**Point defects in crystals that contain phosphorus and their calculated change in volume per atom and distance to the site's neighbours**

Calculations with SIESTA at the PBE level yielded the change in volume per atom and distance to the site's neighbours reported below for 8 point defects in crystals that contain phosphorus.

```
crystal   crystal structure                                             defect  change in volume (%)  mean distance to neighbours (Å)
KMnP                 P4/nmm  12.5% Rb, −1.5% biaxial strain in the (001) plane                   0.8                             3.35
Ga2In5P7               Imm2                         Pb-doped, cell of 28 atoms                   1.9                             2.74
MgCuPI                 Pmm2                                           12.5% Te                   2.1                             2.74
In5AsP4                 R3m                                            8.33% S                   1.5                             2.70
Mg2PBr                   Cm  11.1% Se, −3% biaxial strain in the (11-20) plane                   0.8                             2.62
Ga4As3P                  Cm                                           12.5% Si                   1.2                             2.45
BPS4                    I-4                         Ge-doped, cell of 30 atoms                   6.0                             2.43
Ca4P2O               I4/mmm                          N-doped, cell of 35 atoms                   0.6                             2.27
```

The largest distance to the site's neighbours in the table is found for KMnP with 12.5% Rb, at 3.35 Å, and the smallest for N-doped Ca4P2O, at 2.27 Å. In this set of crystals, knowing the distance to the site's neighbours gives little indication of the change in volume per atom. With distances to the site's neighbours of 2.45 Å and 2.43 Å, Ga4As3P with 12.5% Si and Ge-doped BPS4 are nearly alike in this respect, whereas their changes in volume per atom, 1.2 % and 6.0 %, are clearly not.